# Results for crystals of space group C2/m that contain bromine: band gap, lattice parameter c and density

This memo covers 6 crystals of space group C2/m that contain bromine. For each one the table gives band gap, lattice parameter c and density, as calculated with PBEsol in Quantum ESPRESSO.

<table>
<tr><th>crystal</th><th>band gap (eV)</th><th>c (Å)</th><th>density (g/cm³)</th></tr>
<tr><td>K2BrCl</td><td>4.569</td><td>7.82</td><td>2.48</td></tr>
<tr><td>Li4BrCl3</td><td>5.458</td><td>6.32</td><td>2.60</td></tr>
<tr><td>Na3Li3Br2Cl4</td><td>4.780</td><td>6.66</td><td>2.64</td></tr>
<tr><td>Na5Br2Cl3</td><td>4.455</td><td>9.08</td><td>2.67</td></tr>
<tr><td>RbK5Br6</td><td>4.327</td><td>8.06</td><td>2.95</td></tr>
<tr><td>In2IBr</td><td>0.805</td><td>9.17</td><td>5.57</td></tr>
</table>

For lattice parameter c, the range runs from 6.32 Å for Li4BrCl3 up to 9.17 Å for In2IBr. Sorting by band gap mostly sorts by lattice parameter c in reverse: crystals with a larger band gap generally show a smaller lattice parameter c. Na5Br2Cl3 goes against this: its band gap is larger than that of RbK5Br6 (4.455 eV against 4.327 eV), yet its lattice parameter c is larger (9.08 Å against 8.06 Å).